**Results for crystals of three elements: band gap and effective hole mass**

The table below lists the band gap and effective hole mass of 8 crystals of three elements, all calculated with GLLB-SC in GPAW 26.7.0. Before these calculations, the structures had been relaxed with another method, PBEsol.

```
crystal            band gap (eV)  hole mass (mₑ)
Mg3Br4F2 (I4/mmm)          6.779             1.5
YAl3N4 (C2/m)              3.628             0.7
Cs2PtCl6 (Fm-3m)           3.590             4.5
GeSnO4 (Pmn2_1)            2.920             1.8
TiGeO3 (P4mm)              2.908             0.7
Zn2CdS3 (P3m1)             2.853             0.5
MgSiAs2 (Pna2_1)           2.515             0.4
Mg3SbP (P3m1)              1.800             0.3
```

The band gap follows the effective hole mass fairly well here. In most pairs of crystals, the one with the larger effective hole mass also has the larger band gap. Not every pair follows this pattern. Compare Cs2PtCl6 and Mg3Br4F2: Cs2PtCl6 has the larger effective hole mass, 4.5 mₑ to 1.5 mₑ, and still its band gap, 3.590 eV, is smaller than the 6.779 eV of Mg3Br4F2. GeSnO4 and YAl3N4 likewise do not follow this pattern. With 1.8 mₑ, GeSnO4 has a larger effective hole mass than YAl3N4, which has 0.7 mₑ, but the band gap of GeSnO4 (2.920 eV) is smaller than that of YAl3N4 (3.628 eV).